PBE calculations in the unnamed plane-wave code supply the mean nearest-neighbour distance, work function and surface energy for the 10 films that contain silicon of this table.

| crystal | crystal structure | film | mean nearest-neighbour distance (Å) | work function (eV) | surface energy (J/m²) |
|---|---|---|---|---|---|
| NiSi(100) | Pnma | 7.8 Å | 2.282 | 4.83 | 2.10 |
| HfTiSi2(110) | P2_1/m | 9.0 Å | 2.507 | 3.36 | 2.07 |
| Nb3WSi8(010) | Immm | 4.1 Å | 2.504 | 4.41 | 2.00 |
| Ni2RuSi6(001) | Immm | 17.5 Å | 2.359 | 4.94 | 1.63 |
| GdScSi2(010) | Amm2 | 8.3 Å | 2.639 | 3.59 | 1.58 |
| VSiGe(110) | F222 | 6.1 Å | 2.451 | 4.50 | 1.43 |
| NiSi2(110) | fluorite | 5.8 Å | 2.338 | 4.97 | 1.26 |
| LaIrSi3(100) | I4mm | 8.6 Å | 2.532 | 4.03 | 1.22 |
| BaSrSi4(110) | C222_1 | 13.3 Å | 2.656 | 3.42 | 0.79 |
| Na2CdSi(110) | F-43m | 7.4 Å | 2.926 | 2.60 | 0.39 |

NiSi2(110) has the largest work function in the table (4.97 eV). The smallest belongs to Na2CdSi(110) (2.60 eV). Crystals with a larger work function tend to have a smaller mean nearest-neighbour distance, though not in every case.

GdScSi2(010) runs against this: its work function is larger than that of HfTiSi2(110) (3.59 eV against 3.36 eV), yet its mean nearest-neighbour distance is larger (2.639 Å against 2.507 Å). A mean work function of 4.91 eV holds for the 3 crystals that contain nickel, and one of 3.70 eV for the others.